The table holds calculated surface energy and mean nearest-neighbour distance for 12 films with (001) faces that contain sulfur. All runs used SevenNet-0 in SevenNet.

```
crystal,crystal structure,film,surface energy (J/m²),mean nearest-neighbour distance (Å)
BaZrS3(001),Pnma,3.5 Å,0.641,2.579
ScS(001),rock salt,15.4 Å,0.471,2.562
SnS2(001),Fd-3m,5.3 Å,0.256,2.497
TaInSe2S2(001),P2_1/c,6.3 Å,0.012,2.402
Ti2FeS4(001),C2/m,5.3 Å,0.431,2.391
KMnS2(001),C2/c,7.3 Å,0.456,2.389
PtS2(001),Pnnm,9.2 Å,0.214,2.305
TaCuS3(001),Pnma,17.5 Å,0.170,2.299
RuS2(001),Pa-3,8.4 Å,0.490,2.228
MnS2(001),Pa-3,5.4 Å,0.599,2.202
HfSO(001),P2_13,5.7 Å,1.172,2.096
Li2SO4(001),P2_1/c,7.9 Å,0.253,1.611
```

There is no evident trend connecting the surface energy with the mean nearest-neighbour distance in these data. With surface energies of 0.256 J/m² and 0.253 J/m², SnS2(001) and Li2SO4(001) are almost alike. Their mean nearest-neighbour distances, 2.497 Å and 1.611 Å, are not. Of all entries, HfSO(001) shows the highest surface energy, 1.172 J/m². At the other end is TaInSe2S2(001), with 0.012 J/m².